The volume per atom and formation energy of 13 crystals that contain tin in this table come from PBE calculations in VASP 6.6.1. Mean atomic masses come from the formulas, not from the calculations.

| crystal | structure | volume per atom (Å³) | mean atomic mass (u) | formation energy (eV/atom) |
|---|---|---|---|---|
| CdAuSn2 | P-6m2 | 25.84 | 136.70 | -0.05 |
| In2AuSn | P-3m1 | 26.67 | 136.33 | -0.04 |
| La2CdSn | Amm2 | 32.48 | 127.23 | -0.55 |
| Er4Mn3Sn8 | Pmm2 | 24.20 | 118.90 | -0.21 |
| LaCo3Sn7 | R-3c | 20.96 | 104.24 | -0.18 |
| CoAgSn2 | Pmn2_1 | 20.06 | 101.06 | 0.10 |
| BaMn9Sn4 | I4/mcm | 17.68 | 79.04 | 0.10 |
| Ga2Ni3Sn2 | Cm | 16.53 | 78.99 | -0.24 |
| TiCo2Sn | Heusler | 14.11 | 71.11 | -0.38 |
| Si6Sn5C | Cm | 22.32 | 64.51 | 0.28 |
| Ba3Ti2SnO9 | Amm2 | 13.72 | 51.36 | -2.78 |
| ScCuSn2O6 | R3 | 12.53 | 44.19 | -1.83 |
| Mg6SiGeSn | Imm2 | 23.19 | 40.58 | -0.19 |

The largest volume per atom belongs to La2CdSn (32.48 Å³), the smallest to ScCuSn2O6 (12.53 Å³). The mean atomic mass and the volume per atom tend to rise together: a higher mean atomic mass mostly comes with a larger volume per atom. Compare Ga2Ni3Sn2 and Mg6SiGeSn: the mean atomic mass is higher for Ga2Ni3Sn2 (78.99 u, against 40.58 u), but the volume per atom is smaller (16.53 Å³, against 23.19 Å³). Whether each of these crystals can be made is beyond what these calculations show. Some are known only on paper.